GPAW 26.7.0 was used to calculate net spin moment per atom and density of states near the Fermi level at the WC level for 14 crystals that contain palladium, and the table reports the values obtained. Structures used in these calculations had been relaxed with PBEsol. The calculations leave open whether every crystal here can be made. Several may exist only on paper.

```
crystal      structure  net moment per atom (μB)  DOS within 0.2 eV of the Fermi level (states/eV per atom)
Al4CoNiPd2        I4mm                     0.057                                                       0.52
VNiPd           P4/nmm                     0.283                                                       1.03
Ni5Pd2Pt          Cmmm                     0.547                                                       1.57
MnPd7             Cmmm                     0.577                                                       1.55
Ni3Pd       Cu3Au type                     0.591                                                       1.61
Co4PdPt2Ir        P2/m                     1.054                                                       1.12
MnFePd3Pt3        P2/m                     1.066                                                       0.77
MnFeNi3Pd3       P-4m2                     1.186                                                       0.72
FeCoPd2           Pmmm                     1.371                                                       1.00
Co3Pd       Cu3Au type                     1.380                                                       1.11
Fe2Co5Pd3         P3m1                     1.416                                                       1.17
MnCoNiPd          Pmm2                     1.535                                                       0.89
FeCo2Pd         P4/mmm                     1.601                                                       0.91
Fe6CoNi2Pd        P4mm                     1.869                                                       0.96
```

The largest net spin moment per atom in the table belongs to Fe6CoNi2Pd (1.869 μB), the smallest to Al4CoNiPd2 (0.057 μB). No clear relation between net spin moment per atom and density of states near the Fermi level is seen in this table.